## Table of volume per atom and band gap for crystals that contain tungsten

Each of the 12 crystals that contain tungsten below is given with its volume per atom and band gap. These were calculated with rVV10 in Quantum ESPRESSO.

| crystal | volume per atom (Å³) | band gap (eV) |
|---|---|---|
| W3MoSe8 (P-6m2) | 21.26 | 0.8 |
| WTe2 (R3m) | 26.57 | 0.8 |
| WSeS (P-3m1) | 20.02 | 0.8 |
| W3MoTe8 (P-6m2) | 26.72 | 0.7 |
| W2Te3Se (P3m1) | 25.25 | 0.6 |
| NbW7 (Im-3m) | 16.56 | 0.0 |
| TiWC (P3m1) | 12.78 | 0.0 |
| AlW3 (Pm-3n) | 15.82 | 0.0 |
| W2MoN3 (P3m1) | 12.12 | 0.0 |
| WN (wurtzite) | 12.12 | 0.0 |
| W7Mo (Im-3m) | 16.32 | 0.0 |
| TaW7 (Im-3m) | 16.56 | 0.0 |

Crystals that contain tellurium, 3 of them, have a mean volume per atom of 26.18 Å³. The remaining ones have a mean of 15.95 Å³. A larger volume per atom goes with a larger band gap in most cases here. W3MoTe8 and W3MoSe8 go against this. The volume per atom of W3MoTe8 is larger, 26.72 Å³ against 21.26 Å³. Yet its band gap is smaller, 0.7 eV against 0.8 eV. W2Te3Se against WSeS is a further exception. For W2Te3Se the volume per atom is 25.25 Å³, for WSeS it is 20.02 Å³, so W2Te3Se has the larger volume per atom. The band gap of W2Te3Se is 0.6 eV, which is smaller than 0.8 eV.